We used VASP 6.6.1 with PBEsol to calculate the change in volume per atom and distance to the site's neighbours of 10 point defects in crystals that contain tin. The table shows what came out.

```
crystal     crystal structure                      defect  change in volume (%)  mean distance to neighbours (Å)
Sn4Te3Se                 C2/m                      25% Al                −6.534                            2.854
Sn4PbSe5               I4/mmm                      25% Ga                −3.712                            2.924
SnPb2TeSe2               C2/m  Al-doped, cell of 30 atoms                −1.404                            2.728
Si3Sn                    P2/m                     8.33% P                −1.039                            2.467
Ag3Sn                    Pmmn                    16.7% Zn                −0.773                            2.939
CdCu2SnO4                C2/m                      25% Zn                 2.436                            1.886
Hf3SnO8                  Immm  Bi-doped, cell of 24 atoms                 2.809                            2.199
Si3Ge2SnN8                 Pm  Sb-doped, cell of 28 atoms                 3.408                            2.062
Si5SnC6                    R3                      20% In                 8.419                            2.157
Si4GeSnN8                  Pm                     12.5% S                13.956                            2.426
```

The largest distance to the site's neighbours we found belongs to Ag3Sn with 16.7% Zn, at 2.939 Å. The smallest belongs to CdCu2SnO4 with 25% Zn, at 1.886 Å. Most of the time, the crystals whose change in volume per atom is larger are the ones whose distance to the site's neighbours is smaller. This does not hold for Si4GeSnN8 with 12.5% S and CdCu2SnO4 with 25% Zn, though: the change in volume per atom of Si4GeSnN8 with 12.5% S is larger (13.956 % compared with 2.436 %), yet its distance to the site's neighbours is larger than that of CdCu2SnO4 with 25% Zn (2.426 Å compared with 1.886 Å). On average, the distance to the site's neighbours is 2.835 Å for the 3 crystals that contain selenium and 2.305 Å for the rest.